### Substitution energy, change in volume per atom and distance to the site's neighbours of germanium-doped crystals

Consider the 7 germanium-doped crystals in the table below, whose substitution energy, change in volume per atom and distance to the site's neighbours have been obtained from LDA calculations run in GPAW.

```
crystal	crystal structure	defect	substitution energy (eV)	change in volume (%)	mean distance to neighbours (Å)
Mg2SiSnN4	I-4	Ge-doped, cell of 32 atoms	2.40	1.271	1.862
Al3As2P	Imm2	Ge-doped, cell of 30 atoms	2.21	1.067	2.430
BaAl4	I4/mmm	Ge-doped, +1.5% biaxial strain in the (001) plane, cell of 25 atoms	-0.34	-0.883	2.650
AlB3As2P2	R3m	Ge-doped, cell of 32 atoms	0.53	-0.713	2.057
AlInAsP	R3m	Ge-doped, cell of 28 atoms	1.73	0.250	2.474
Al2AsP	P-4m2	Ge-doped, cell of 32 atoms	1.98	0.324	2.421
Al4GaP5	I-4	Ge-doped, cell of 30 atoms	2.46	1.023	2.421
```

There is a general tendency for the change in volume per atom to be larger in crystals whose substitution energy is higher, even if not every pair follows it. One exception is Ge-doped Al4GaP5 compared with Ge-doped Mg2SiSnN4. Its substitution energy of 2.46 eV exceeds the 2.40 eV of Ge-doped Mg2SiSnN4, while its change in volume per atom of 1.023 % is smaller than the 1.271 % of Ge-doped Mg2SiSnN4. The substitution energy ranges from −0.34 eV for Ge-doped BaAl4 up to 2.46 eV for Ge-doped Al4GaP5.

Each defect is neutral, and its energy is calculated for atoms exchanged with the pure elements.